# Crystals of space group Im-3m: calculated formation energy and volume per atom

Here we look at 12 crystals of space group Im-3m. Their formation energy and volume per atom, as listed below, are results of calculations with r2SCAN, performed in VASP.

| crystal | formation energy (eV/atom) | volume per atom (Å³) |
|---|---|---|
| Cs4CaPb3Br12 | -1.7830 | 40.826 |
| Cs4CdPb3Br12 | -1.5892 | 39.823 |
| TiAl3Ru4 | -0.7931 | 13.555 |
| TaNb3Rh12 | -0.5923 | 14.481 |
| Zr4Co7Ge6 | -0.5568 | 14.091 |
| In7Pt3 | -0.5257 | 21.547 |
| Ga7Pd3 | -0.4200 | 16.919 |
| Pd3Sn7 | -0.1921 | 22.700 |
| Y3Al4Ni | -0.1825 | 21.127 |
| AgTe3 | -0.0032 | 28.527 |
| Mo3Sb7 | -0.0030 | 22.267 |
| V3Sb7 | 0.0218 | 21.782 |

For the crystals listed, volume per atom and formation energy appear to be unrelated. Of the crystals in the table, Cs4CaPb3Br12 has the largest volume per atom, 40.826 Å³, and TiAl3Ru4 has the smallest, 13.555 Å³.